Table of band gap and density for crystals of space group R-3m that contain sulfur

This table holds calculated values of the band gap and density for 10 crystals of space group R-3m that contain sulfur. The calculations were done in the unnamed code at the r2SCAN level.

```
crystal  band gap (eV)  density (g/cm³)
LaAgS2            2.60             5.54
BaCaS2            2.49             3.60
Ba2SeS            2.43             4.59
Ba2TeS            1.97             4.72
MnS               1.70             4.19
Mg2SO             1.63             3.02
Ge2TeS            0.28             5.49
SbS               0.00             5.60
Te2S3             0.00             4.68
MoS2              0.00             4.72
```

We find no clear connection between the density and the band gap in these crystals. Ba2SeS and Te2S3 have nearly the same density (4.59 g/cm³ and 4.68 g/cm³), yet their values of band gap differ clearly: 2.43 eV against 0.00 eV.